**Tabulated density of states near the Fermi level, band gap and surface energy of films with (11-20) faces that contain phosphorus**

This memo reports the density of states near the Fermi level, band gap and surface energy of 12 films with (11-20) faces that contain phosphorus. All values were calculated with PBEsol using VASP.

| crystal | crystal structure | film | DOS within 0.2 eV of the Fermi level (states/eV per atom) | band gap (eV) | surface energy (J/m²) |
|---|---|---|---|---|---|
| TlAuP2(11-20) | R3m | 4.0 Å | 0.49 | 0.00 | 0.424 |
| GaSbP6(11-20) | R3m | 10.9 Å | 0.18 | 0.00 | 0.455 |
| ZnSiP2(11-20) | R3m | 5.7 Å | 0.35 | 0.00 | 0.769 |
| Al2PN(11-20) | R-3m | 7.8 Å | 0.27 | 0.00 | 0.927 |
| ScAl2P3(11-20) | P-6m2 | 7.2 Å | 0.30 | 0.00 | 1.074 |
| Lu2BiP(11-20) | R-3m | 8.0 Å | 0.30 | 0.00 | 1.240 |
| TaWMoP3(11-20) | P3m1 | 4.8 Å | 0.48 | 0.00 | 2.471 |
| Ta2AsP(11-20) | P-6m2 | 8.3 Å | 0.47 | 0.00 | 2.544 |
| TaNbP2(11-20) | P-6m2 | 4.9 Å | 0.97 | 0.00 | 2.616 |
| WP(11-20) | WC type | 11.3 Å | 0.55 | 0.00 | 2.618 |
| Ta2BP(11-20) | R-3m | 6.7 Å | 0.52 | 0.00 | 2.715 |
| V2PC(11-20) | P6_3/mmc | 6.1 Å | 0.84 | 0.00 | 2.861 |

At 2.861 J/m², the surface energy of V2PC(11-20) is the highest in this set. That of TlAuP2(11-20), at 0.424 J/m², is the lowest. In general, crystals with a higher density of states near the Fermi level also have a higher surface energy, although the relation is not strict. One exception is TlAuP2(11-20), compared with Lu2BiP(11-20). Although the density of states near the Fermi level of TlAuP2(11-20) is higher (0.49 states/eV per atom against 0.30 states/eV per atom), its surface energy (0.424 J/m²) is lower than that of Lu2BiP(11-20) (1.240 J/m²). A mean surface energy of 2.587 J/m² is obtained for the 4 crystals that contain tantalum, against 1.296 J/m² for all others.